The following table gives calculated formation energy, volume per atom, band gap on the k-point mesh and maximum atomic spin moment for 14 crystals that contain oxygen. The calculations used PBE+U as implemented in VASP. A gap below 0.1 eV counts as zero.

| crystal | formation energy (eV/atom) | volume per atom (Å³) | gap on the k-point mesh (eV) | max. spin moment of an atom (μB) |
|---|---|---|---|---|
| Sr3ScFeO6 (R-3c) | −3.02 | 14.1 | 2.55 | 4.2 |
| LiVAs2O7 (P2_1) | −2.04 | 13.7 | 2.31 | 1.9 |
| LiCr3O2F6 (P2_1/c) | −2.88 | 11.0 | 2.22 | 2.9 |
| HfV4Pb5O15 (Pmm2) | −2.28 | 14.6 | 1.72 | 1.0 |
| Eu3Ta2MnO9 (P-3m1) | −3.24 | 13.7 | 1.62 | 6.7 |
| Mn5NiO8 (P1) | −1.89 | 11.4 | 0.93 | 4.5 |
| K2Nb4Cr2O13 (C2/m) | −2.75 | 15.0 | 0.64 | 3.7 |
| Ba2FeRuO6 (P-3m1) | −2.33 | 13.7 | 0.43 | 4.2 |
| Zn2Cr3SbO8 (C2/m) | −2.00 | 11.9 | 0.39 | 2.9 |
| Cr5AgO8 (Pmna) | −1.90 | 11.4 | 0.30 | 3.1 |
| Ni6MoO12 (R-3) | −1.04 | 10.2 | 0.00 | 1.5 |
| ScNb2Ni2O9 (Cmc2_1) | −2.47 | 12.7 | 0.00 | 1.7 |
| Li4Co3RuO8 (R-3m) | −1.72 | 9.3 | 0.00 | 2.6 |
| MnCuO3 (R-3) | −1.43 | 10.1 | 0.00 | 3.4 |

Of all entries, the largest volume per atom belongs to K2Nb4Cr2O13 (15.0 Å³) and the smallest volume per atom to Li4Co3RuO8 (9.3 Å³). Crystals with a larger volume per atom generally have a lower formation energy. LiVAs2O7 has a larger volume per atom than LiCr3O2F6 (13.7 Å³ against 11.0 Å³), yet its formation energy is higher, at −2.04 eV/atom against −2.88 eV/atom. The tendency is also broken by HfV4Pb5O15 and Eu3Ta2MnO9, since the larger volume per atom belongs to HfV4Pb5O15 (14.6 Å³, against 13.7 Å³ for Eu3Ta2MnO9) while HfV4Pb5O15 has the higher formation energy (−2.28 eV/atom, against −3.24 eV/atom).